For 11 point defects in crystals that contain titanium we calculated the maximum shift of a host atom and density of states near the Fermi level with PBEsol in VASP, and the results are in the table below.

```
crystal     crystal structure                                                      defect  max. shift of a host atom (Å)  DOS within 0.4 eV of the Fermi level (states/eV per atom)
Ba2TiNbO6              P4/mmm                           Ba interstitial, cell of 31 atoms                           0.54                                                       0.23
TiTaWC3                  Imm2                                 W vacancy, cell of 29 atoms                           0.11                                                       0.28
Ti2Al12WMo             I4/mmm                         Mo-on-Ti antisite, cell of 32 atoms                           0.04                                                       0.34
HfTi2CN2                 P3m1         N vacancy (next to 3 Hf and 3 Ti), cell of 23 atoms                           0.09                                                       0.35
TiNb2MoN4               P-3m1                                Mo vacancy, cell of 31 atoms                           0.14                                                       0.39
ZrTi3N4                 Pm-3m                                Ti vacancy, cell of 31 atoms                           0.10                                                       0.41
ZrTi3Si8                 C222                 Ti vacancy (14-fold site), cell of 35 atoms                           0.12                                                       0.41
HfTiSi4                  F222                 Si vacancy (10-fold site), cell of 35 atoms                           0.05                                                       0.42
ZrHfTi2Si8               C222  Si vacancy (next to 2 Hf, 9 Si and 3 Ti), cell of 35 atoms                           0.41                                                       0.42
TiAl2                I4_1/amd        Al vacancy (next to 6 Al and 6 Ti), cell of 23 atoms                           0.06                                                       0.53
Ti3Al4Co                 P3m1                  Ti vacancy (site 2 of 3), cell of 31 atoms                           0.49                                                       0.88
```

For these crystals, knowing the density of states near the Fermi level tells you little about the maximum shift of a host atom. The maximum shift of a host atom ranges from 0.04 Å for the Mo-on-Ti antisite in Ti2Al12WMo up to 0.54 Å for the Ba interstitial in Ba2TiNbO6.